Band gaps computed for a set of crystals that contain barium

Computed values of the band gaps are given for 13 crystals that contain barium. We used PBE within CP2K 2026.2. The geometries come from an earlier relaxation with r2SCAN. The mean atomic mass follows from the composition. It is not an output of the calculations.

| crystal | band gap (eV) | mean atomic mass (u) |
|---|---|---|
| BaAgBi (P6_3/mmc) | 0.000 | 151.4 |
| BaZrSe3 (P6_3/mmc) | 0.000 | 93.1 |
| Ba2TaBiO6 (P4/mmm) | 0.000 | 76.1 |
| Ba4Hf5PbO15 (P4/mmm) | 3.553 | 75.6 |
| Ba3HfSn2S9 (Cmmm) | 0.000 | 74.4 |
| Ba2Sn3PbO9 (P4/mmm) | 0.947 | 65.5 |
| BaWO4 (I4_1/a) | 4.697 | 64.2 |
| BaTi2PbO6 (P4/mmm) | 1.808 | 53.6 |
| BaSrF4 (P4/nmm) | 6.720 | 50.2 |
| Ba4Ti5PbO15 (P4/mmm) | 1.736 | 49.4 |
| BaCSNCl (P2_1/m) | 4.081 | 46.2 |
| BaGe6N8 (Imm2) | 2.992 | 45.7 |
| Ba2TiSi2O8 (P4bm) | 3.901 | 39.0 |

In most cases, the crystals with a larger band gap have a lower mean atomic mass. Compare BaWO4 with BaGe6N8. The band gap is larger for BaWO4 (4.697 eV against 2.992 eV). The mean atomic mass is higher for BaWO4 (64.2 u against 45.7 u). The trend likewise fails for Ba4Hf5PbO15 and Ba4Ti5PbO15. With 3.553 eV against 1.736 eV, Ba4Hf5PbO15 has the larger band gap. The mean atomic mass of Ba4Hf5PbO15 (75.6 u) is still higher than that of Ba4Ti5PbO15 (49.4 u).

PBE usually gives band gaps that are smaller than measured.